Computed surface energy and density of states near the Fermi level across films with (0001) faces

This table covers 12 films with (0001) faces. It shows surface energy and density of states near the Fermi level. Each value is an r2SCAN result from GPAW.

| crystal | crystal structure | film | surface energy (J/m²) | DOS within 0.2 eV of the Fermi level (states/eV per atom) |
|---|---|---|---|---|
| Sb(0001) | R-3m | 14.7 Å | 0.2 | 0.095 |
| Bi(0001) | R-3m | 15.5 Å | 0.2 | 0.098 |
| Li(0001) | hcp | 10.0 Å | 0.5 | 0.476 |
| Ga2InAu2(0001) | P6_3/mmc | 6.4 Å | 0.8 | 0.330 |
| LiZn3(0001) | P6_3/mmc | 4.3 Å | 0.8 | 0.363 |
| Ti3Pb(0001) | P6_3/mmc | 9.5 Å | 1.5 | 1.429 |
| Cu(0001) | hcp | 10.3 Å | 1.6 | 0.339 |
| Zr3Al(0001) | P6_3/mmc | 10.0 Å | 1.8 | 1.415 |
| TaGe2(0001) | P6_222 | 11.2 Å | 1.9 | 0.606 |
| Zr(0001) | P6/mmm | 14.5 Å | 2.2 | 1.100 |
| NbSi2(0001) | P6_222 | 4.4 Å | 2.2 | 0.491 |
| Ir3W(0001) | P6_3/mmc | 6.6 Å | 2.7 | 0.612 |

Density of states near the Fermi level and surface energy tend to move together. Where the density of states near the Fermi level is higher, the surface energy is mostly higher. Ti3Pb(0001) goes against this. Its density of states near the Fermi level is higher than that of NbSi2(0001), 1.429 states/eV per atom against 0.491 states/eV per atom. Yet its surface energy is lower: 1.5 J/m² against 2.2 J/m².